### A look at the density of states near the Fermi level and maximum atomic spin moment of point defects in crystals that contain manganese

Using CP2K and PBEsol, I worked out the density of states near the Fermi level and maximum atomic spin moment of 8 point defects in crystals that contain manganese. The results are gathered in the table.

```
crystal,crystal structure,defect,DOS within 0.4 eV of the Fermi level (states/eV per atom),max. spin moment of an atom (μB)
CsMn2P2,I4/mmm,10% As,0.62,2.058
SrMn2P2,P-3m1,"Mn vacancy, cell of 29 atoms",0.68,2.511
MnCoTeC,Pmn2_1,"P-doped, cell of 32 atoms",0.61,2.978
MnNi6Pd,P4/mmm,16.7% Zn,1.20,3.377
MnRhAs,P-62m,16.7% Cu,0.53,3.642
BaMn2As2,I4/mmm,"Y-doped, cell of 25 atoms",0.60,3.687
MnNiGe,P6_3/mmc,25% Au,0.59,3.862
MnPtSb,half-Heusler,"As-doped, cell of 24 atoms",0.29,4.258
```

MnNi6Pd with 16.7% Zn has the highest density of states near the Fermi level here (1.20 states/eV per atom), while As-doped MnPtSb sits at the other end with 0.29 states/eV per atom. As a rule of thumb, the maximum atomic spin moment and the density of states near the Fermi level pull in opposite directions here: where the maximum atomic spin moment is larger, the density of states near the Fermi level tends to be lower. The rule does not hold for MnNi6Pd with 16.7% Zn compared with CsMn2P2 with 10% As. Its maximum atomic spin moment is larger (3.377 μB versus 2.058 μB), but its density of states near the Fermi level is higher (1.20 states/eV per atom versus 0.62 states/eV per atom).